Point defects in crystals that contain carbon: defect formation energy and gap between filled and empty levels

We report the defect formation energy and gap between filled and empty levels of 9 point defects in crystals that contain carbon. The values were obtained from PBE calculations in Quantum ESPRESSO 7.5.

| crystal | crystal structure | defect | defect formation energy (eV) | gap between filled and empty levels (eV) |
|---|---|---|---|---|
| Si6Ge5C | Pmm2 | C-on-Si antisite (site 4 of 4), cell of 48 atoms | 2.0 | 0.0 |
| Si3SnC4 | R3m | O interstitial, cell of 33 atoms | 0.3 | 0.3 |
| In2TeC | R3m | Te vacancy, cell of 27 atoms | 0.7 | 0.2 |
| BC2N | Pmm2 | B-on-C antisite (next to 2 C and 2 N), cell of 32 atoms | -1.1 | 0.0 |
| Si5SnC6 | Cm | C vacancy (site 5 of 6), cell of 23 atoms | 4.1 | 0.0 |
| Ru4Ge3C | R3 | Ru vacancy (site 2 of 2), cell of 31 atoms | 1.4 | 0.0 |
| SiC | P6_3mc | Si-on-C antisite (site 2 of 2), cell of 32 atoms | 5.2 | 0.6 |
| CaCN2 | R-3m | O interstitial, cell of 33 atoms | 0.6 | 2.7 |
| Si4GeC5 | R3m | Si-on-C antisite (site 3 of 5), cell of 40 atoms | 4.0 | 0.1 |

The defect formation energy is highest for the Si-on-C antisite in SiC and lowest for the B-on-C antisite in BC2N. No consistent trend connects the defect formation energy with the gap between filled and empty levels in this table. Separating the 5 crystals that contain silicon from the rest gives mean defect formation energy values of 3.1 eV and 0.4 eV, respectively.

All defects are neutral. Their energies refer to atoms exchanged with the pure elements.